Screening of crystals that contain strontium: densities of states near the Fermi level

Listed below are the densities of states near the Fermi level of 11 crystals that contain strontium, as obtained from calculations at the TPSS level with VASP. All structures were first relaxed using PBE, and the present calculations were performed on these relaxed structures. It should be added that the mean atomic mass follows from the formula alone and is not an outcome of the calculations.

| crystal | structure | mean atomic mass (u) | DOS within 0.2 eV of the Fermi level (states/eV per atom) |
|---|---|---|---|
| SrCaFe2O6 | P4/mmm | 33.5 | 0.216 |
| Sr2TiTaO6 | P4/mmm | 50.0 | 0.218 |
| Sr2HfRuO6 | P4/mmm | 55.1 | 0.225 |
| Sr2VAlO6 | P4/mmm | 34.9 | 0.089 |
| SrHgN | P4_2/mmc | 100.7 | 0.308 |
| SrRuO3 | cubic perovskite | 47.3 | 0.316 |
| SrSnS3 | Amm2 | 60.5 | 0.232 |
| SrInN | P4_2/mmc | 72.1 | 0.490 |
| SrCuO2 | Cmcm | 45.8 | 0.177 |
| Sr3Ni2O5 | Immm | 46.0 | 0.347 |
| Sr2TiNbO6 | P4/mmm | 41.2 | 0.200 |

Of all entries, SrInN has the highest density of states near the Fermi level and Sr2VAlO6 the lowest density of states near the Fermi level, at 0.490 states/eV per atom and 0.089 states/eV per atom respectively. Crystals with a higher mean atomic mass tend to have a higher density of states near the Fermi level as well, although the trend is not without exceptions. One departure from the trend concerns Sr2HfRuO6 and Sr3Ni2O5. With 55.1 u against 46.0 u, Sr2HfRuO6 has the higher mean atomic mass, but its density of states near the Fermi level (0.225 states/eV per atom) is lower than that of Sr3Ni2O5 (0.347 states/eV per atom). Another departure is seen for SrSnS3 relative to SrRuO3, where a higher mean atomic mass of 60.5 u, against 47.3 u, is accompanied by a density of states near the Fermi level that is lower (0.232 states/eV per atom as opposed to 0.316 states/eV per atom for SrRuO3). With mean atomic mass values of 45.8 u and 46.0 u, SrCuO2 and Sr3Ni2O5 are almost indistinguishable in this respect, whereas their density of states near the Fermi level values, 0.177 states/eV per atom and 0.347 states/eV per atom, are clearly distinct.